The minimum direct gaps of 10 crystals of space group Pmm2 that contain phosphorus were calculated with TASK. The program was VASP 6.6.1. The results are in the table. All structures were first relaxed. This was done with r2SCAN. The mean atomic mass does not come from the calculations. It is found from the formula alone. The calculations say nothing about whether each crystal can actually be made. Some of them exist only on paper.

| crystal | minimum direct gap (eV) | mean atomic mass (u) |
|---|---|---|
| GaInAsP | 1.33 | 72.6 |
| Al3BAsP3 | 1.47 | 32.4 |
| GaIn5AsP5 | 1.54 | 72.8 |
| GaIn5BiP5 | 0.35 | 84.0 |
| AlGa3Sb3P | 0.91 | 79.1 |
| Al3GaAsP3 | 2.46 | 39.8 |
| GaBAsP | 0.93 | 46.6 |
| AlGa3As3P | 2.05 | 61.5 |
| Al3InAsP3 | 2.49 | 45.5 |
| GaIn5SbP5 | 1.02 | 76.7 |

There is a trend. A larger minimum direct gap tends to go with a lower mean atomic mass. GaIn5AsP5 has a larger minimum direct gap than GaBAsP (1.54 eV against 0.93 eV). Yet its mean atomic mass is higher: 72.8 u against 46.6 u.

The series GaIn5AsP5 1.54 eV, GaIn5SbP5 1.02 eV, GaIn5BiP5 0.35 eV changes one element down a group. The minimum direct gap decreases at each step. The minimum direct gap ranges from 0.35 eV for GaIn5BiP5 to 2.49 eV for Al3InAsP3.